Crystals of space group P-4m2: band gaps

Using GPAW 26.7.0 with r2SCAN+D3(BJ), we calculated the band gaps of 7 crystals of space group P-4m2. The table summarises these values. The crystal structures used here had been relaxed beforehand with PBE. We should keep in mind that the mean atomic mass comes from the formula alone, not from the calculations.

| crystal | mean atomic mass (u) | band gap (eV) |
|---|---|---|
| InAlSb2 | 96.3 | 0.737 |
| Mg2TeSe | 63.8 | 2.519 |
| Al2SbAs | 62.7 | 1.063 |
| GaInP2 | 61.6 | 1.197 |
| Cu2AsF | 55.3 | 0.000 |
| Cu2PF | 44.3 | 0.000 |
| Cu2NF | 40.0 | 0.000 |

Although Mg2TeSe and Al2SbAs share nearly the same mean atomic mass, 63.8 u and 62.7 u, they differ clearly in band gap, which is 2.519 eV for Mg2TeSe and 1.063 eV for Al2SbAs. There is a general tendency for the band gap to be larger in crystals whose mean atomic mass is higher. Not every pair follows this. Although InAlSb2 has a higher mean atomic mass than GaInP2 (96.3 u against 61.6 u), its band gap is smaller (0.737 eV against 1.197 eV). If we separate out the 3 crystals that contain fluorine, their band gap averages 0.000 eV. For the rest, the average is 1.379 eV.